Exercise on crystals that contain cadmium: volume per atom and density

Using the unnamed code at the PBE level, we computed the volume per atom and density of 12 crystals that contain cadmium. The table collects these results.

| crystal | structure | volume per atom (Å³) | density (g/cm³) |
|---|---|---|---|
| SrCdSiS4 | Ama2 | 24.7 | 3.42 |
| MgCd5S6 | P-4m2 | 25.5 | 4.22 |
| Be3Cd2O3 | P3m1 | 14.6 | 4.26 |
| Mg2CdTe3 | P6_3mc | 35.1 | 4.29 |
| CdS | P3m1 | 26.0 | 4.61 |
| Be3CdSe4 | P-4m2 | 20.0 | 4.73 |
| CdS3 | Fm-3m | 18.1 | 4.79 |
| MgCd3Se4 | I-42m | 29.0 | 4.85 |
| Be2CdO3 | Cmc2_1 | 9.3 | 5.31 |
| CdF3 | Im-3m | 12.9 | 5.44 |
| Zn3CdTe4 | Pmm2 | 31.1 | 5.47 |
| Cd3O | P-3m1 | 18.5 | 7.93 |

Of the crystals in the table, Mg2CdTe3 has the largest volume per atom, 35.1 Å³, and Be2CdO3 has the smallest, 9.3 Å³. We looked for a link between the density and the volume per atom in this table and found none that is clear. We use the relation density = mean atomic mass / volume per atom. With u for the mass and Å³ for the volume, the result times 1.6605 is in g/cm³. If we take only the 3 crystals that contain oxygen, we find a mean volume per atom of 14.1 Å³, compared with 24.7 Å³ for all others. Although MgCd5S6 and Be3Cd2O3 agree closely in density (4.22 g/cm³ and 4.26 g/cm³), the volume per atom of MgCd5S6 is 25.5 Å³ and that of Be3Cd2O3 is 14.6 Å³.